Here is what I got for 9 crystals that contain tellurium. The table lists their maximum zone-centre phonon frequency without LO shift and elastic constant C13, all calculated with PBEsol in GPAW.

| crystal | max. phonon at Γ, no LO shift (cm⁻¹) | C13 (GPa) |
|---|---|---|
| HgTe (P3_221) | 164 | 26.54 |
| SrMgTe2 (P4/mmm) | 168 | 15.36 |
| HgZnTe2 (P-4m2) | 174 | 38.95 |
| ZnCd2Te2Se (P3m1) | 186 | 32.72 |
| Na2CdSnTe4 (I-42m) | 190 | 11.61 |
| GaAuHg2Te4 (I-4) | 199 | 42.01 |
| MgZnCdTe3 (P3m1) | 267 | 28.10 |
| Mg3TeSe2 (I-4m2) | 306 | 38.53 |
| CsLiTe (P4/nmm) | 312 | 11.70 |

In this set, the maximum zone-centre phonon frequency without LO shift and the elastic constant C13 don't seem to be connected in any obvious way. Averaged over the 3 crystals that contain mercury, the maximum zone-centre phonon frequency without LO shift is 179 cm⁻¹. For the rest it is 238 cm⁻¹.